The 13 point defects in crystals that contain aluminium below are listed with their distance to the site's neighbours and substitution energy, computed by PET-OMat-S in UPET.

```
crystal      crystal structure                      defect  mean distance to neighbours (Å)  substitution energy (eV)
GaAl3N4                     Cm  Ge-doped, cell of 32 atoms                             1.90                       1.4
Be2Al3GaO8                  Pm  Cd-doped, cell of 42 atoms                             2.13                       6.9
AlIn2N3                   P3m1  Sn-doped, cell of 36 atoms                             2.21                       2.9
Al2Ga3InN6                P3m1  Cd-doped, cell of 36 atoms                             2.26                       4.5
Al2AsP                   P-4m2  Ge-doped, cell of 32 atoms                             2.45                       2.0
CaAl2O4                 P2_1/m  Na-doped, cell of 28 atoms                             2.51                       4.2
AlIn4P5                    R3m  Cd-doped, cell of 30 atoms                             2.56                       0.8
AlInAsP                   Pmm2  Sn-doped, cell of 32 atoms                             2.62                       1.2
AlP                zinc blende  Te-doped, cell of 32 atoms                             2.67                       0.9
AlCu                      R-3m  Mn-doped, cell of 32 atoms                             2.69                       0.1
Ti2NbAl12Mo               Pmmm  Ga-doped, cell of 32 atoms                             2.81                       0.0
TiNbAl6                   C2/m  Zn-doped, cell of 24 atoms                             2.82                       0.4
ScAl2              cubic Laves  Zr-doped, cell of 24 atoms                             3.17                      −0.1
```

A larger distance to the site's neighbours mostly goes with a lower substitution energy in these crystals. Counter to this, Cd-doped Al2Ga3InN6 combines a larger distance to the site's neighbours than Ge-doped GaAl3N4 (2.26 Å against 1.90 Å) with a higher substitution energy (4.5 eV against 1.4 eV).

Averaged over the 3 crystals that contain gallium, the distance to the site's neighbours is 2.10 Å. The average over the others is 2.65 Å. Pair with matching distance to the site's neighbours but differing substitution energy: Na-doped CaAl2O4 (2.51 Å, 4.2 eV) and Cd-doped AlIn4P5 (2.56 Å, 0.8 eV). The defect energies given are for neutral defects, with atoms exchanged with the pure elements.